**Results for crystals of space group I-42m: band gap and density**

Listed are 12 crystals of space group I-42m with their band gap and density, as calculated by PBE in the unnamed plane-wave code. PBE usually gives volumes slightly larger than measured, and hence densities slightly too low.

<table>
<tr><th>crystal</th><th>band gap (eV)</th><th>density (g/cm³)</th></tr>
<tr><td>GaIn3As4</td><td>0.0</td><td>5.29</td></tr>
<tr><td>Si4BN3</td><td>0.0</td><td>3.31</td></tr>
<tr><td>Al4BSbP2</td><td>0.0</td><td>3.01</td></tr>
<tr><td>Ga3InAs4</td><td>0.0</td><td>5.16</td></tr>
<tr><td>In4SbAs3</td><td>0.0</td><td>5.36</td></tr>
<tr><td>Cd3HgSe4</td><td>0.1</td><td>5.91</td></tr>
<tr><td>C</td><td>0.5</td><td>3.20</td></tr>
<tr><td>MgCd3Te4</td><td>1.0</td><td>5.06</td></tr>
<tr><td>Zn3BeTe4</td><td>1.6</td><td>5.38</td></tr>
<tr><td>Be3CdTe4</td><td>2.1</td><td>5.26</td></tr>
<tr><td>Be3CdSe4</td><td>2.6</td><td>4.73</td></tr>
<tr><td>Be3CdS4</td><td>3.2</td><td>3.29</td></tr>
</table>

With one element moved down its group and the rest kept, the band gap drops step by step (Be3CdS4 3.2 eV, Be3CdSe4 2.6 eV, Be3CdTe4 2.1 eV). For the crystals listed, the band gap shows no clear dependence on the density.